This table reports the shortest interatomic distance, c/a ratio and volume per atom of 6 crystals that contain tungsten, calculated with PBE+D3(BJ) using the unnamed plane-wave code.

```
crystal     structure  shortest distance (Å)    c/a  volume per atom (Å³)
W2N            P4/mmm                  2.080  1.404                 12.18
W2C             P-3m1                  2.117  1.534                 12.38
WS2      2H-MoS2 type                  2.407  3.848                 17.43
WS2               R3m                  2.407  5.740                 17.39
WSe2     2H-MoS2 type                  2.534  3.899                 19.84
WSe2         P6_3/mmc                  2.534  3.899                 19.84
```

There is a general tendency for the volume per atom to be larger where the shortest interatomic distance is larger.